For 7 crystals of space group P31m that contain arsenic, the formation energy and lattice parameter c were calculated in UPET 0.3.1 at the PET-OMAD-S+D3(BJ) level and are listed below.

| crystal | formation energy (eV/atom) | c (Å) |
|---|---|---|
| In6Sb2As3P | −0.07 | 7.112 |
| In6Sb2AsP3 | −0.06 | 7.059 |
| In6SbAs3P2 | −0.10 | 6.986 |
| In6SbAs2P3 | −0.09 | 6.960 |
| AlGa3In2As6 | −0.22 | 6.696 |
| Al2Ga3InAs6 | −0.26 | 6.606 |
| Al6SbAs3P2 | −0.34 | 6.525 |

Of all entries, In6Sb2As3P has the largest lattice parameter c at 7.112 Å, while Al6SbAs3P2 has the smallest at 6.525 Å. By and large, formation energy increases along with lattice parameter c across these crystals.

Compare In6Sb2As3P with In6Sb2AsP3. The lattice parameter c of In6Sb2As3P is larger (7.112 Å against 7.059 Å), yet its formation energy (−0.07 eV/atom) is lower than that of In6Sb2AsP3 (−0.06 eV/atom). Averaged over the 3 crystals that contain aluminium, the lattice parameter c is 6.609 Å, against 7.029 Å for the rest.